We calculate the change in volume per atom, substitution energy and distance to the site's neighbours of 19 arsenic-doped crystals that contain silicon with SevenNet-l3i5, using SevenNet 0.13.0, and collect the results below.

| crystal | crystal structure | defect | change in volume (%) | substitution energy (eV) | mean distance to neighbours (Å) |
|---|---|---|---|---|---|
| In2Si2O7 | Fd-3m | As-doped, cell of 44 atoms | 4.7 | 7.071 | 2.307 |
| SiC | wurtzite | As-doped, cell of 48 atoms | 2.8 | 2.416 | 2.264 |
| CoNi3Si2 | Pmc2_1 | As-doped, cell of 24 atoms | 1.8 | 1.046 | 2.445 |
| Ni2MoSi3 | R3m | As-doped, cell of 24 atoms | 1.1 | 0.573 | 2.291 |
| Si | diamond | As-doped, cell of 32 atoms | 0.4 | 0.539 | 2.470 |
| CoNi3Si8 | Pmmm | As-doped, cell of 24 atoms | 1.0 | 0.484 | 2.358 |
| CoNiSi4 | R-3m | As-doped, cell of 24 atoms | 1.1 | 0.477 | 2.571 |
| Si5Ge2 | R3m | As-doped, cell of 42 atoms | 0.4 | 0.398 | 2.477 |
| Si3Ge2 | C2/m | As-doped, cell of 30 atoms | 0.1 | 0.353 | 2.486 |
| Si2Ge3Sn | P3m1 | As-doped, cell of 24 atoms | 0.2 | 0.299 | 2.481 |
| ZrHfSi2 | Amm2 | As-doped, cell of 24 atoms | 1.1 | 0.242 | 2.785 |
| SiGe3 | R3m | As-doped, cell of 28 atoms | 0.2 | 0.241 | 2.533 |
| Si3Ge | P3m1 | As-doped, cell of 36 atoms | 0.2 | 0.214 | 2.483 |
| SiGeSn2 | P3m1 | As-doped, cell of 32 atoms | 0.6 | 0.001 | 2.730 |
| Si7Sn | I-42m | As-doped, cell of 32 atoms | -1.5 | -0.078 | 2.503 |
| Ti2Si3Ge | C222_1 | As-doped, cell of 24 atoms | 0.2 | -0.115 | 2.879 |
| Si7Ge | R3 | As-doped, −1.5% biaxial strain in the (0001) plane, cell of 32 atoms | 0.3 | -0.183 | 2.476 |
| SrSi2 | P4_332 | As-doped, cell of 24 atoms | 0.7 | -0.540 | 2.503 |
| CaIn2Si2 | Cmm2 | As-doped, cell of 30 atoms | 0.0 | -1.224 | 2.806 |

The distance to the site's neighbours and the substitution energy mostly move in opposite directions across the table. Compare As-doped CoNiSi4 and As-doped Si7Ge. The distance to the site's neighbours of As-doped CoNiSi4 is larger, 2.571 Å against 2.476 Å, yet its substitution energy of 0.477 eV is higher than the -0.183 eV of As-doped Si7Ge. As-doped SrSi2 and As-doped ZrHfSi2 form another counterexample. As-doped ZrHfSi2 carries the larger distance to the site's neighbours of the two, 2.785 Å to 2.503 Å, yet As-doped ZrHfSi2 ends up with a higher substitution energy, 0.242 eV versus -0.540 eV.